The density of states near the Fermi level and mean nearest-neighbour distance given here for 14 crystals that contain tin are computed values. They come from LDA calculations carried out with GPAW 26.7.0.

```json
[
  {"crystal": "NiSn (P6/mmm)", "DOS within 0.2 eV of the Fermi level (states/eV per atom)": 0.59, "mean nearest-neighbour distance (Å)": 2.5769},
  {"crystal": "MnAu2Sn (Heusler)", "DOS within 0.2 eV of the Fermi level (states/eV per atom)": 0.35, "mean nearest-neighbour distance (Å)": 2.8277},
  {"crystal": "ScPt2Sn (Heusler)", "DOS within 0.2 eV of the Fermi level (states/eV per atom)": 0.51, "mean nearest-neighbour distance (Å)": 2.8027},
  {"crystal": "Au5Sn (R32)", "DOS within 0.2 eV of the Fermi level (states/eV per atom)": 0.27, "mean nearest-neighbour distance (Å)": 2.8875},
  {"crystal": "GeSn2 (fluorite)", "DOS within 0.2 eV of the Fermi level (states/eV per atom)": 0.40, "mean nearest-neighbour distance (Å)": 2.9431},
  {"crystal": "CuAuSn (I4/mmm)", "DOS within 0.2 eV of the Fermi level (states/eV per atom)": 0.28, "mean nearest-neighbour distance (Å)": 2.6485},
  {"crystal": "Ag3Sn (P-6m2)", "DOS within 0.2 eV of the Fermi level (states/eV per atom)": 0.27, "mean nearest-neighbour distance (Å)": 2.8449},
  {"crystal": "InAuPdSn (P3m1)", "DOS within 0.2 eV of the Fermi level (states/eV per atom)": 0.48, "mean nearest-neighbour distance (Å)": 2.7088},
  {"crystal": "Si3GeSn2 (Imm2)", "DOS within 0.2 eV of the Fermi level (states/eV per atom)": 0.08, "mean nearest-neighbour distance (Å)": 2.4542},
  {"crystal": "Mg2SnPF3 (P4/mmm)", "DOS within 0.2 eV of the Fermi level (states/eV per atom)": 0.12, "mean nearest-neighbour distance (Å)": 2.3826},
  {"crystal": "Pd3Sn (P-6m2)", "DOS within 0.2 eV of the Fermi level (states/eV per atom)": 0.73, "mean nearest-neighbour distance (Å)": 2.6815},
  {"crystal": "V2GeSnC2 (P3m1)", "DOS within 0.2 eV of the Fermi level (states/eV per atom)": 0.90, "mean nearest-neighbour distance (Å)": 2.0422},
  {"crystal": "HfNi2Sn (Heusler)", "DOS within 0.2 eV of the Fermi level (states/eV per atom)": 0.51, "mean nearest-neighbour distance (Å)": 2.6552},
  {"crystal": "Ge5SnC2 (P3m1)", "DOS within 0.2 eV of the Fermi level (states/eV per atom)": 0.36, "mean nearest-neighbour distance (Å)": 2.1799}
]
```

The mean nearest-neighbour distance of GeSn2 is the largest in this set, at 2.9431 Å. At the other end, V2GeSnC2 has a mean nearest-neighbour distance of 2.0422 Å. Density of states near the Fermi level and mean nearest-neighbour distance show no clear relation in this table. Some of these crystals exist only on paper. Calculations of this kind do not show whether all of them can be made.